Using GPAW 26.7.0, the band gaps of the 12 crystals that contain cadmium collected in this table were computed with SCAN. Before these calculations, the structures had been relaxed with r2SCAN. Mean atomic masses were obtained from the formulas and are not outputs of the calculations.

```json
[
  {"crystal": "ZnCdSi2O6 (R3)", "mean atomic mass (u)": 33.00, "band gap (eV)": 3.574},
  {"crystal": "ZnCdGe2O6 (R3)", "mean atomic mass (u)": 41.90, "band gap (eV)": 2.517},
  {"crystal": "ZnCdSn2O6 (R3)", "mean atomic mass (u)": 51.12, "band gap (eV)": 1.854},
  {"crystal": "ZnCd2S3 (I-4m2)", "mean atomic mass (u)": 64.40, "band gap (eV)": 1.664},
  {"crystal": "Zn3CdSe4 (P-4m2)", "mean atomic mass (u)": 78.05, "band gap (eV)": 1.428},
  {"crystal": "CsCdBr3 (cubic perovskite)", "mean atomic mass (u)": 97.01, "band gap (eV)": 1.330},
  {"crystal": "Zn2Cd2Te2SeS (Pmm2)", "mean atomic mass (u)": 90.23, "band gap (eV)": 0.831},
  {"crystal": "CdPbSeS (P3m1)", "mean atomic mass (u)": 107.66, "band gap (eV)": 0.761},
  {"crystal": "ZnCdO2 (P3m1)", "mean atomic mass (u)": 52.45, "band gap (eV)": 0.327},
  {"crystal": "CdCuAgSnSe4 (I-4)", "mean atomic mass (u)": 89.80, "band gap (eV)": 0.000},
  {"crystal": "HgCdTe2 (P3m1)", "mean atomic mass (u)": 142.05, "band gap (eV)": 0.000},
  {"crystal": "TiCd (CsCl type)", "mean atomic mass (u)": 80.14, "band gap (eV)": 0.000}
]
```

Moving to entries with a higher mean atomic mass, one usually finds that the band gap is smaller. An exception is CsCdBr3: its mean atomic mass (97.01 u) is higher than that of ZnCdO2 (52.45 u), yet its band gap, 1.330 eV, is larger than that of ZnCdO2 (0.327 eV). A further counterexample is given by CdPbSeS relative to CdCuAgSnSe4. Here the higher mean atomic mass belongs to CdPbSeS (107.66 u vs. 89.80 u), and yet CdPbSeS has a larger band gap, 0.761 eV as opposed to 0.000 eV. On average, crystals that contain zinc (7 of them) show a band gap of 1.742 eV, and the others one of 0.418 eV. Each step down the group in ZnCdSi2O6 3.574 eV, ZnCdGe2O6 2.517 eV, ZnCdSn2O6 1.854 eV is accompanied by a decrease in the band gap.